Band gaps across a set of crystals that contain arsenic

Using HSE06@PBE calculations run in GPAW, the band gaps were determined for 12 crystals that contain arsenic. The results are shown below. Before these calculations, the structures were relaxed with a different method, PBE. The mean atomic mass listed in the table is obtained from the formula, not from the calculations. Whether all of these crystals can be made is not something calculations of this kind can show, and some exist only on paper.

```json
[
  {"crystal": "AlAsO4", "structure": "I-4", "mean atomic mass (u)": 27.7, "band gap (eV)": 6.20},
  {"crystal": "Ca2Be4AsP3", "structure": "Cm", "mean atomic mass (u)": 28.4, "band gap (eV)": 1.40},
  {"crystal": "Al3AsP2", "structure": "Pmn2_1", "mean atomic mass (u)": 36.3, "band gap (eV)": 1.99},
  {"crystal": "Al3GaAs2P2", "structure": "Fmm2", "mean atomic mass (u)": 45.3, "band gap (eV)": 1.93},
  {"crystal": "Al6As5P", "structure": "Cm", "mean atomic mass (u)": 47.3, "band gap (eV)": 2.14},
  {"crystal": "ZrAs2S6", "structure": "P4_2/m", "mean atomic mass (u)": 48.2, "band gap (eV)": 1.77},
  {"crystal": "Ga8AsP7", "structure": "F-43m", "mean atomic mass (u)": 53.1, "band gap (eV)": 2.14},
  {"crystal": "AlGa3As2P2", "structure": "I2_12_12_1", "mean atomic mass (u)": 56.0, "band gap (eV)": 1.89},
  {"crystal": "SrCa3LiGaAs4", "structure": "Cm", "mean atomic mass (u)": 58.4, "band gap (eV)": 0.70},
  {"crystal": "Al6Sb3As2P", "structure": "P31m", "mean atomic mass (u)": 59.0, "band gap (eV)": 0.86},
  {"crystal": "BaMg2As2", "structure": "P-3m1", "mean atomic mass (u)": 67.2, "band gap (eV)": 1.70},
  {"crystal": "Al2Ga2InSb4As", "structure": "Cm", "mean atomic mass (u)": 87.0, "band gap (eV)": 0.61}
]
```

Of the crystals listed, AlAsO4 has the largest band gap (6.20 eV), while the smallest band gap belongs to Al2Ga2InSb4As (0.61 eV). The band gap and the mean atomic mass broadly move in opposite directions. Where the band gap is larger, the mean atomic mass is usually lower. The trend does not hold for every pair. For Ga8AsP7 the band gap is 2.14 eV, larger than the 1.40 eV of Ca2Be4AsP3, but the mean atomic mass of Ga8AsP7 is 53.1 u, which is higher than the 28.4 u found for Ca2Be4AsP3.